Calculated minimum direct gap, electron affinity and ionisation energy are given below for 13 films with (110) faces. All values were obtained with r2SCAN+D3(BJ) using GPAW 26.7.0. All structures used here had previously been relaxed with PBEsol.

```
crystal       crystal structure                     film  minimum direct gap (eV)  electron affinity (eV)  ionisation energy (eV)
CsBr(110)             CsCl type                    6.0 Å                     4.77                   0.754                    5.53
InAlN2(110)               I-42d                   10.0 Å                     1.60                   4.126                    5.51
ZnSe(110)           zinc blende                   15.9 Å                     2.22                   3.731                    5.95
BaO(110)              rock salt                   11.7 Å                     2.19                   0.733                    2.74
SiC(110)            zinc blende          7.7 Å, H-capped                     2.60                   2.868                    5.33
LuAuSn(110)        half-Heusler                    4.6 Å                     0.37                   3.609                    3.89
InAs(110)           zinc blende                    6.5 Å                     1.17                   4.484                    5.11
BP(110)             zinc blende                   11.2 Å                     1.40                   5.266                    5.74
CuCl(110)           zinc blende                    9.4 Å                     1.45                   3.956                    5.40
NaCl(110)             rock salt                    9.9 Å                     5.13                   1.395                    6.52
AlP(110)            zinc blende                    3.9 Å                     2.82                   3.695                    6.30
GaAgTe2(110)              I-42d                    6.7 Å                     1.22                   4.424                    5.48
LiI(110)                      –  10 Å, Li at the surface                     4.26                   1.676                    5.93
```

The minimum direct gap ranges from 0.37 eV for LuAuSn(110) to 5.13 eV for NaCl(110). There is a broad tendency for the minimum direct gap to fall as the electron affinity rises, with some exceptions. Compare InAlN2(110) and LuAuSn(110): the electron affinity is larger for InAlN2(110) (4.126 eV as opposed to 3.609 eV), yet the minimum direct gap of InAlN2(110) is larger, at 1.60 eV against 0.37 eV. Another exception is AlP(110), whose electron affinity of 3.695 eV is larger than the 0.733 eV of BaO(110), while its minimum direct gap of 2.82 eV is nonetheless larger than that of BaO(110), which is 2.19 eV.